For 9 crystals that contain indium, the elastic constant C11 and transverse speed of sound were calculated with PBE in CP2K 2026.2. The results are listed in the table below.

```
crystal     structure  C11 (GPa)  transverse speed of sound (km/s)
YInCu2        Heusler     121.79                             2.224
Zr3InN4         Pm-3m     401.52                             3.772
GaInP2           P3m1     115.70                             2.928
In3SbP2         I-4m2      87.70                             2.266
AlIn3Sb2P2        R3m      78.86                             2.226
Sc3In2N5       I4/mmm     362.68                             4.476
InPd        CsCl type     130.00                             1.657
GaInN2          P-4m2     253.09                             3.327
Ga2InN3         I-4m2     279.19                             3.576
```

No crystal in the table exceeds the elastic constant C11 of Zr3InN4, which is 401.52 GPa, and none falls below that of AlIn3Sb2P2, which is 78.86 GPa. There is a general tendency for the transverse speed of sound to be higher where the elastic constant C11 is higher. InPd and In3SbP2 run against this tendency. Although the elastic constant C11 of InPd is higher, 130.00 GPa as against 87.70 GPa, its transverse speed of sound (1.657 km/s) is lower than that of In3SbP2 (2.266 km/s).